Calculated mean nearest-neighbour distance, minimum direct gap, ionisation energy and surface energy of films with (001) faces

The following table holds the mean nearest-neighbour distance, minimum direct gap, ionisation energy and surface energy of 16 films with (001) faces. All values come from calculations with PBE in GPAW.

| crystal | crystal structure | film | mean nearest-neighbour distance (Å) | minimum direct gap (eV) | ionisation energy (eV) | surface energy (J/m²) |
|---|---|---|---|---|---|---|
| SrO(001) | rock salt | 7.8 Å | 2.5446 | 2.337 | 3.598 | 0.517 |
| HfNF(001) | P-1 | 15.9 Å | 2.0955 | 2.138 | 5.393 | 1.164 |
| GaSb(001) | Pa-3 | 7.5 Å | 2.6586 | 0.673 | 4.403 | 0.309 |
| Bi2Se3(001) | Pnma | 22.9 Å | 2.7696 | 0.995 | 5.383 | 0.190 |
| ZrGeO4(001) | I4_1/a | 10.7 Å | 1.8574 | 3.663 | 7.498 | 0.848 |
| CsAlBr4(001) | Pnma | 5.1 Å | 2.5814 | 4.457 | 6.753 | 0.033 |
| SrTe2(001) | Pa-3 | 15.9 Å | 2.9653 | 1.545 | 5.021 | 0.220 |
| TlBr(001) | rock salt | 10.2 Å | 3.3000 | 2.569 | 5.489 | 0.071 |
| CdSnO3(001) | Pnma | 5.6 Å | 2.0745 | 1.035 | 6.248 | 0.972 |
| Sc2AlN3(001) | Immm | 9.2 Å | 2.0612 | 0.950 | 3.330 | 2.533 |
| CsGaS2(001) | C2/c | 8.3 Å | 2.5796 | 2.586 | 5.242 | 0.364 |
| BaI2(001) | Pnma | 21.7 Å | 3.5076 | 3.559 | 5.809 | 0.103 |
| SrI2(001) | Pnma | 8.5 Å | 3.1444 | 2.301 | 6.337 | 0.311 |
| NbNO(001) | P2_1/c | 5.1 Å | 1.8905 | 1.696 | 6.472 | 1.098 |
| TiO2(001) | Pnma | 18.1 Å | 1.8524 | 2.693 | 6.591 | 0.733 |
| PtSnSe(001) | P2_13 | 9.5 Å | 2.5230 | 0.507 | 5.063 | 0.731 |

In most cases a larger minimum direct gap comes with a higher ionisation energy. A comparison of SrO(001) and Bi2Se3(001) runs against this tendency. SrO(001) has the larger minimum direct gap of the two (2.337 eV against 0.995 eV), while its ionisation energy (3.598 eV) is lower than that of Bi2Se3(001) (5.383 eV). A further exception appears for CsGaS2(001) and CdSnO3(001). Although CsGaS2(001) has the larger minimum direct gap, with 2.586 eV against 1.035 eV for CdSnO3(001), the calculation gives CsGaS2(001) an ionisation energy of 5.242 eV, which is lower than the 6.248 eV of CdSnO3(001). Close values of the minimum direct gap (2.337 eV for SrO(001), 2.301 eV for SrI2(001)) do not bring close values of the ionisation energy, which are 3.598 eV and 6.337 eV.